## Calculated volume per atom, shear modulus and minimum optical phonon frequency of crystals that contain tungsten

For 12 crystals that contain tungsten, volume per atom, shear modulus and minimum optical phonon frequency were calculated with MACE-MPA-0 using MACE. The results are given below.

| crystal | structure | volume per atom (Å³) | shear modulus (GPa) | min. optical phonon at Γ (cm⁻¹) |
|---|---|---|---|---|
| HfWTe8 | P422 | 30.07 | 23.40 | 37.8 |
| NbWSi2 | Pmc2_1 | 14.85 | 71.01 | 34.7 |
| LuWO4 | Cmmm | 13.06 | 76.77 | 83.7 |
| TaCo3CuW | R3m | 12.58 | 77.40 | 19.8 |
| Nb2W3 | Fmmm | 16.84 | 104.12 | 62.4 |
| Hf3WO8 | Pmmm | 10.85 | 109.16 | −133.8 |
| AlPtW6 | Pm-3 | 15.67 | 121.77 | 77.0 |
| WMoC | Pna2_1 | 12.59 | 128.01 | 85.5 |
| TiCr2WC2 | P4mm | 10.84 | 143.54 | 122.3 |
| VWSi4 | I4_1/amd | 13.16 | 152.71 | 121.6 |
| W2Si3Ge | Cm | 13.92 | 179.33 | 124.5 |
| WN | NiAs type | 9.94 | 233.23 | 116.8 |

The data show a tendency for shear modulus to increase with minimum optical phonon frequency: entries with a higher minimum optical phonon frequency mostly have a higher shear modulus. The tendency does not hold for HfWTe8 compared with Hf3WO8. With minimum optical phonon frequency values of 37.8 cm⁻¹ and −133.8 cm⁻¹, their shear moduli are 23.40 GPa and 109.16 GPa, so the shear modulus of HfWTe8 is lower. Likewise, LuWO4 has a higher minimum optical phonon frequency than Nb2W3 (83.7 cm⁻¹ against 62.4 cm⁻¹) and yet a shear modulus that is lower (76.77 GPa against 104.12 GPa). Table note: a negative phonon frequency is an imaginary frequency. Its presence means the structure is not stable in this form.